## Calculated volume per atom and Young's modulus of crystals of space group I4mm

Using PET-OMat-S in UPET 0.3.1, we obtained the volume per atom and Young's modulus of 8 crystals of space group I4mm. The table shows them.

| crystal | volume per atom (Å³) | Young's modulus (GPa) |
|---|---|---|
| Ta3Nb4N7 | 10.98 | 287 |
| CoNiRu | 11.78 | 279 |
| FeCoNi | 11.12 | 154 |
| Fe2Co2Ni | 11.20 | 133 |
| FeCoPt | 12.98 | 111 |
| SrNiGe3 | 19.49 | 91 |
| Li4Fe4SbAsP2 | 14.73 | 83 |
| EuAlGa3 | 21.06 | 39 |

The volume per atom is largest for EuAlGa3, at 21.06 Å³, and smallest for Ta3Nb4N7, at 10.98 Å³. Crystals with a higher Young's modulus tend to have a smaller volume per atom. CoNiRu and FeCoNi go against this trend. The Young's modulus of CoNiRu is higher (279 GPa against 154 GPa). Yet its volume per atom is larger: 11.78 Å³ against 11.12 Å³.